### Fermi velocity and density of states near the Fermi level of crystals that contain tantalum

For 7 crystals that contain tantalum, the Fermi velocity and density of states near the Fermi level listed here come from calculations with PBE, carried out in Elk. All values refer to crystal structures that were relaxed beforehand with LDA. One column stands apart: the mean atomic mass is read off the formula, not obtained from the calculations.

| crystal | structure | mean Fermi velocity (×10⁵ m/s) | DOS within 0.2 eV of the Fermi level (states/eV per atom) | mean atomic mass (u) |
|---|---|---|---|---|
| TaC | rock salt | 9.8 | 0.3 | 96 |
| TaSi | Cmmm | 8.5 | 0.4 | 105 |
| TaC | P6_3/mmc | 6.7 | 0.4 | 96 |
| TaC | NiAs type | 4.8 | 0.4 | 96 |
| TaRe | Cmmm | 7.1 | 0.5 | 184 |
| TaC | WC type | 3.8 | 0.8 | 96 |
| TaRu | CsCl type | 3.5 | 1.4 | 141 |

Broadly speaking, a higher Fermi velocity goes hand in hand with a lower density of states near the Fermi level in this table. TaRe and TaC (NiAs type) go against the tendency: TaRe has the higher Fermi velocity of the two (7.1 ×10⁵ m/s against 4.8 ×10⁵ m/s), while its density of states near the Fermi level is higher (0.5 states/eV per atom against 0.4 states/eV per atom). At one end of the range stands TaRu, whose density of states near the Fermi level of 1.4 states/eV per atom is the highest here. At the other end is TaC (rock salt), with 0.3 states/eV per atom.